### Computed band gaps for crystals that contain zirconium

For 13 crystals that contain zirconium, the band gaps were calculated with mBJ. The calculations were performed with VASP, and the results are collected in the table. The crystal structures were relaxed beforehand with PBE. The column for the mean atomic mass contains no calculated results, since this quantity is determined by the formula.

```
crystal	band gap (eV)	mean atomic mass (u)
ZrTiS4 (Cmmm)	0.353	44.56
ZrAg2PbTe4 (Cmm2)	1.262	128.07
ZrTiPb2O6 (I4mm)	2.993	64.95
RbZr2BiO6 (P4/mmm)	3.142	57.29
Ba2ZrTiO6 (P4mm)	3.281	50.97
Sr2ZrTiO6 (Fm-3m)	3.384	41.03
Zr2HfTiO8 (Amm2)	3.595	44.73
PbZrO3 (Pnma)	3.598	69.28
PbZrO3 (Amm2)	3.776	69.28
BaZrO3 (Imma)	4.120	55.31
Zr2HfTiO8 (P-42m)	4.323	44.73
ZrHf2TiO8 (P-42m)	4.333	52.01
ZrO2 (Pca2_1)	4.762	41.07
```

Of the crystals listed, ZrO2 has the largest band gap (4.762 eV) and ZrTiS4 the smallest band gap (0.353 eV). No clear relation between the band gap and the mean atomic mass is apparent in this table. Calculations of this kind do not show whether all of these crystals can be made, and some of them exist only on paper.